# Calculated density and volume per atom for crystals of three elements

Below are the calculated density and volume per atom of 7 crystals of three elements. The calculations used MS1 as implemented in VASP. The mean atomic mass is not a result of the calculations, but follows directly from the chemical formula.

| crystal | structure | density (g/cm³) | volume per atom (Å³) | mean atomic mass (u) |
|---|---|---|---|---|
| Ba3Tl2O6 | I4/mmm | 7.383 | 18.7 | 83 |
| LiMgN | half-Heusler | 2.481 | 10.1 | 15 |
| Al3Co2Ru | P4/mmm | 6.895 | 12.0 | 50 |
| InAuTe2 | I-42d | 7.195 | 32.7 | 142 |
| Ba3Ga2O6 | I4/mmm | 6.246 | 15.6 | 59 |
| Ba3In2O6 | I4/mmm | 6.319 | 17.6 | 67 |
| VCo2Si2 | I4/mmm | 6.196 | 12.1 | 45 |

- There is a general tendency for a larger volume per atom to go with a higher mean atomic mass.
- A departure from this pattern is seen for VCo2Si2 and Al3Co2Ru. Their volumes per atom are 12.1 Å³ and 12.0 Å³, so VCo2Si2 has the larger volume per atom, but the mean atomic masses are 45 u and 50 u, so the mean atomic mass of VCo2Si2 is lower.
- Within the series Ba3Ga2O6 15.6 Å³, Ba3In2O6 17.6 Å³, Ba3Tl2O6 18.7 Å³, where one element is replaced by the next one down its group, the volume per atom increases every time.
- The volume per atom ranges from 10.1 Å³ for LiMgN to 32.7 Å³ for InAuTe2.